## Table of films that contain sulfur with their band gap, ionisation energy and electron affinity

Below you'll find band gap, ionisation energy and electron affinity for 10 films that contain sulfur. These are calculated values (LDA, run in CP2K). Before these calculations, the structures had been relaxed with PBE, which is another method.

| crystal | crystal structure | film | band gap (eV) | ionisation energy (eV) | electron affinity (eV) |
|---|---|---|---|---|---|
| ZrSO(100) | P4/nmm | 9.0 Å | 1.6 | 6.31 | 4.7 |
| Ti3S2O4(001) | – | 9 Å, S at the surface | 0.5 | 6.21 | 5.7 |
| MgZnSeS(11-20) | P3m1 | 6.0 Å | 2.5 | 6.19 | 3.7 |
| ZnCdHgS3(11-20) | P3m1 | 6.1 Å | 1.5 | 5.99 | 4.5 |
| ZnCd2SeS2(11-20) | P3m1 | 6.2 Å | 1.7 | 5.97 | 4.3 |
| In2SeS(100) | Pmn2_1 | 6.1 Å | 0.6 | 5.42 | 4.8 |
| PbS(10-10) | P6_3mc | 10.7 Å | 0.6 | 5.20 | 4.6 |
| La2SO6(001) | C2/c | 12.1 Å | 4.0 | 5.14 | 1.1 |
| Mg2Zn3SnSe3S3(10-10) | P31m | 18.1 Å | 1.2 | 4.91 | 3.7 |
| Pb2SeS(110) | P4mm | 15.3 Å | 0.7 | 4.82 | 4.2 |

There is a general tendency for the band gap to be smaller where the electron affinity is larger, with some exceptions. ZrSO(100) doesn't fit that tendency. Its electron affinity is larger than that of Pb2SeS(110) (4.7 eV against 4.2 eV), yet its band gap is larger (1.6 eV against 0.7 eV). At the top end for electron affinity is Ti3S2O4(001) with 5.7 eV. At the bottom is La2SO6(001) with 1.1 eV.